Below are 6 crystals that contain tin. For each, density of states near the Fermi level and Fermi velocity were computed with PBE+D3(BJ) in GPAW 26.7.0.

| crystal | DOS within 0.2 eV of the Fermi level (states/eV per atom) | mean Fermi velocity (×10⁵ m/s) |
|---|---|---|
| PtSn2 (I4/mmm) | 0.53 | 8.570 |
| AlSn (CsCl type) | 0.51 | 13.512 |
| PtSn2 (P-3m1) | 0.45 | 9.526 |
| SnPbBi2 (R3m) | 0.33 | 3.441 |
| GeSnSbP (R3m) | 0.27 | 5.472 |
| CdSnAs2 (R3m) | 0.18 | 3.768 |

Crystals with a higher density of states near the Fermi level tend to have a higher Fermi velocity. PtSn2 (I4/mmm) breaks the tendency. With 0.53 states/eV per atom, its density of states near the Fermi level is higher than the 0.51 states/eV per atom of AlSn. Its Fermi velocity of 8.570 ×10⁵ m/s is lower than the 13.512 ×10⁵ m/s of AlSn. PtSn2 (I4/mmm) has the highest density of states near the Fermi level in the table, 0.53 states/eV per atom. CdSnAs2 has the lowest density of states near the Fermi level, 0.18 states/eV per atom.